**A table of elastic constant C12 and lattice parameter a for crystals of the CsCl type**

We calculated the elastic constant C12 and lattice parameter a of 13 crystals of the CsCl type with PW91, using SIESTA 5.4.2, and collected the results in the table below.

```
crystal  C12 (GPa)  a (Å)
FePd        159.25  3.052
LiMg         22.70  3.435
LiHg         29.66  3.261
AlIr        197.01  3.023
LaAg         51.19  3.793
MgAg         57.61  3.324
LiAg         43.43  3.152
MgAu         84.42  3.291
ZnAg        100.76  3.164
CuPd        147.92  3.015
ZrCu        117.41  3.256
FeCo        157.54  2.852
TiAu        131.13  3.269
```

Crystals with a higher elastic constant C12 tend to have a smaller lattice parameter a. TiAu and LiAg go against this. TiAu has the higher elastic constant C12 (131.13 GPa against 43.43 GPa), yet its lattice parameter a is larger (3.269 Å against 3.152 Å). Likewise, MgAg has a higher elastic constant C12 than LiHg, at 57.61 GPa against 29.66 GPa, and still a larger lattice parameter a, at 3.324 Å against 3.261 Å. By elastic constant C12, AlIr comes out on top with 197.01 GPa and LiMg at the bottom with 22.70 GPa. The mean elastic constant C12 is 31.93 GPa among the 3 crystals that contain lithium and 120.42 GPa among the others.